**Change in volume per atom and distance to the site's neighbours of point defects in crystals that contain zinc from calculation**

Below are the calculated change in volume per atom and distance to the site's neighbours of 11 point defects in crystals that contain zinc. All values come from PBE calculations in the unnamed plane-wave code.

```json
[
  {"crystal": "Ca3ZnCu2O6", "crystal structure": "P2/m", "defect": "8.33% N", "change in volume (%)": 0.7, "mean distance to neighbours (Å)": 1.901},
  {"crystal": "InGaZnO4", "crystal structure": "R3m", "defect": "Mg-doped, cell of 49 atoms", "change in volume (%)": -0.1, "mean distance to neighbours (Å)": 2.018},
  {"crystal": "ZnCdO2", "crystal structure": "Cm", "defect": "25% Mn, +3% biaxial strain in the (10-10) plane", "change in volume (%)": 0.4, "mean distance to neighbours (Å)": 2.050},
  {"crystal": "MgZn3Cd2O6", "crystal structure": "C2", "defect": "12.5% Sb", "change in volume (%)": 1.0, "mean distance to neighbours (Å)": 2.142},
  {"crystal": "MgZn2CdO4", "crystal structure": "Amm2", "defect": "12.5% Ag", "change in volume (%)": -0.2, "mean distance to neighbours (Å)": 2.235},
  {"crystal": "ZnCr2S4", "crystal structure": "spinel", "defect": "P-doped, cell of 28 atoms", "change in volume (%)": -0.4, "mean distance to neighbours (Å)": 2.367},
  {"crystal": "ZnS", "crystal structure": "wurtzite", "defect": "As-doped, cell of 36 atoms", "change in volume (%)": 0.8, "mean distance to neighbours (Å)": 2.416},
  {"crystal": "Zn2CdSe3", "crystal structure": "P3m1", "defect": "In-doped, cell of 36 atoms", "change in volume (%)": 1.0, "mean distance to neighbours (Å)": 2.728},
  {"crystal": "Mg2ZnO3", "crystal structure": "Immm", "defect": "16.7% As", "change in volume (%)": 32.4, "mean distance to neighbours (Å)": 2.767},
  {"crystal": "Zn3Ag3Sn2", "crystal structure": "Pmm2", "defect": "Al-doped, cell of 32 atoms", "change in volume (%)": -2.2, "mean distance to neighbours (Å)": 2.889},
  {"crystal": "LaZn", "crystal structure": "CsCl type", "defect": "Gd-doped, cell of 32 atoms", "change in volume (%)": -0.7, "mean distance to neighbours (Å)": 3.198}
]
```

No clear link between the change in volume per atom and the distance to the site's neighbours is apparent in these data. Of the crystals in the table, 6 contain oxygen. Their mean distance to the site's neighbours is 2.185 Å, while the others average 2.720 Å. Among these crystals, the distance to the site's neighbours is largest for Gd-doped LaZn, at 3.198 Å, and smallest for Ca3ZnCu2O6 with 8.33% N, at 1.901 Å.